### Minimum optical phonon frequency, density and shear modulus in a set of crystals that contain silicon

We used UPET with PET-MAD-S 1.6 to calculate the minimum optical phonon frequency, density and shear modulus of 11 crystals that contain silicon. The table shows what came out.

```
crystal           min. optical phonon at Γ (cm⁻¹)  density (g/cm³)  shear modulus (GPa)
WSi2GeO8 (C2/m)                            156.38             6.69               146.70
Ti2IrMoSi4 (Pm)                            111.44             7.22                64.11
V5Si (Cmmm)                                158.13             5.95                64.57
ZnCdSi (P-6m2)                              13.57             6.06                 7.46
VWSi4 (C2/m)                               206.90             7.48               169.56
WSiGe2O8 (Cmm2)                            163.99             7.04               134.77
W3Si5Ge (Imm2)                             132.46            10.36               167.36
Si4Ge2SnC3 (R3m)                            51.79             4.45                61.21
TaSi5Ge4C2 (Pm)                             64.42             5.39                57.68
Si3GeSn2 (I-4m2)                            71.91             4.31                35.22
Ti3MoSi4 (Pm)                              165.22             5.05               100.04
```

When we compare the density with the shear modulus, we see that a higher density usually comes with a higher shear modulus. One case that goes against this is ZnCdSi compared with Si4Ge2SnC3. With a density of 6.06 g/cm³ against 4.45 g/cm³, ZnCdSi has the higher density, but its shear modulus of 7.46 GPa is lower than the 61.21 GPa of Si4Ge2SnC3. Ti2IrMoSi4 compared with WSi2GeO8 does not follow the tendency either. With 7.22 g/cm³ against 6.69 g/cm³, Ti2IrMoSi4 has the higher density, yet Ti2IrMoSi4 has a shear modulus of 64.11 GPa, which is lower than the 146.70 GPa we got for WSi2GeO8. For the 4 crystals in the table that contain tungsten, the mean density comes to 7.89 g/cm³. For all the others it is 5.49 g/cm³. The highest density we found belongs to W3Si5Ge, at 10.36 g/cm³. The lowest belongs to Si3GeSn2, at 4.31 g/cm³.